Minimum direct gaps, computed for crystals that contain lead

Values of minimum direct gaps for 7 crystals that contain lead are given below. They were computed with Quantum ESPRESSO using revPBE+D3(BJ). Structure relaxation was carried out with PBE+D3(BJ) prior to the calculations reported here. The column for mean atomic mass is computed from the formula alone.

```
crystal  structure  minimum direct gap (eV)  mean atomic mass (u)
MgPbO2        P4mm                    2.462                  65.9
HgPbS2         R3m                    1.175                 118.0
HgPbSe2        R3m                    0.752                 141.4
HgPbTe2        R3m                    0.727                 165.7
MgPbSeS       P3m1                    0.490                  85.6
ZnPbSeS       P3m1                    0.356                  95.9
CdPbSeS       P3m1                    0.334                 107.7
```

No clear dependence of mean atomic mass on minimum direct gap is apparent in these data. Minimum direct gap: maximum 2.462 eV for MgPbO2, minimum 0.334 eV for CdPbSeS.